### Results for films that contain nickel: net spin moment per atom and work function

This page gives calculated net spin moment per atom and work function for 7 films that contain nickel. The calculations were done in SIESTA at the vdW-DF-cx level. We relaxed the structures with PBE first and then ran the calculations on them.

| crystal | crystal structure | film | net moment per atom (μB) | work function (eV) |
|---|---|---|---|---|
| Fe3Ni2(001) | Immm | 13.3 Å | 1.8 | 3.9 |
| FeNi(11-20) | WC type | 8.8 Å | 1.7 | 4.0 |
| Ni2Pd(11-20) | P-3m1 | 5.3 Å | 0.6 | 4.4 |
| NiPd(100) | Pmmn | 5.4 Å | 0.6 | 4.5 |
| Ni3Pt2(001) | C2/m | 4.2 Å | 0.7 | 4.6 |
| CoNiPt(010) | Imm2 | 7.3 Å | 1.0 | 4.8 |
| NiPt(11-20) | WC type | 6.8 Å | 0.5 | 4.9 |

On the whole, the work function and the net spin moment per atom move in opposite directions: a larger work function tends to come with a smaller net spin moment per atom. CoNiPt(010) and Ni2Pd(11-20) go the other way. Although the work function of CoNiPt(010) (4.8 eV) is larger than that of Ni2Pd(11-20) (4.4 eV), the net spin moment per atom of CoNiPt(010) (1.0 μB) is larger than that of Ni2Pd(11-20) (0.6 μB). Crystals that contain platinum (3 of them) have a mean work function of 4.8 eV, compared with 4.2 eV for the others.